# Computed minimum direct gap and electron affinity for films with (11-20) faces

The table below lists the minimum direct gap and electron affinity of 16 films with (11-20) faces, all calculated with optB86b-vdW in VASP. The geometries used throughout were relaxed beforehand with PBE, a different method from the one used for the properties.

| crystal | crystal structure | film | minimum direct gap (eV) | electron affinity (eV) |
|---|---|---|---|---|
| La2SO2(11-20) | P-3m1 | 4.1 Å | 2.793 | 2.15 |
| ZnBeO2(11-20) | P3m1 | 8.9 Å | 2.378 | 3.79 |
| MgAlInO4(11-20) | R3m | 8.3 Å | 1.756 | 4.16 |
| Pb5TeS4(11-20) | R-3m | 4.3 Å | 1.588 | 3.37 |
| Al2InAs3(11-20) | P3m1 | 8.3 Å | 1.340 | 4.15 |
| SiGe2Sn(11-20) | R3m | 8.4 Å, H-capped | 1.157 | 3.81 |
| Al2InN3(11-20) | P3m1 | 9.8 Å | 1.098 | 4.31 |
| ScAlAs2(11-20) | R-3m | 3.8 Å | 1.091 | 4.07 |
| Ga2SbAs(11-20) | P3m1 | 8.4 Å | 1.025 | 4.04 |
| Cd2SeS(11-20) | R-3m | 4.0 Å | 0.973 | 4.52 |
| Li5Ga5Te8Se2(11-20) | – | 11 Å, Se at the surface | 0.676 | 4.66 |
| Ge3Sn(11-20) | R3m | 8.5 Å, H-capped | 0.644 | 4.03 |
| LiGaTe2(11-20) | – | 11 Å, Te at the surface | 0.623 | 4.70 |
| Ga5In10Sb4As11(11-20) | – | 11 Å, Sb at the surface | 0.528 | 4.29 |
| Si2GeC(11-20) | P3m1 | 7.1 Å | 0.405 | 4.52 |
| InN(11-20) | wurtzite | 9.0 Å | 0.378 | 5.19 |

Broadly, where the electron affinity is larger, the minimum direct gap is smaller. Compare Al2InN3(11-20) and Ge3Sn(11-20). Al2InN3(11-20) has the larger electron affinity, 4.31 eV against 4.03 eV, yet the minimum direct gap of Al2InN3(11-20), at 1.098 eV, is larger than the 0.644 eV of Ge3Sn(11-20). The tendency also fails for MgAlInO4(11-20) compared with SiGe2Sn(11-20). The electron affinity of MgAlInO4(11-20) is larger (4.16 eV against 3.81 eV), and yet its minimum direct gap is larger than that of SiGe2Sn(11-20) (1.756 eV against 1.157 eV). Splitting the table, we find a mean minimum direct gap of 2.309 eV for the 3 crystals that contain oxygen and of 0.887 eV for all others.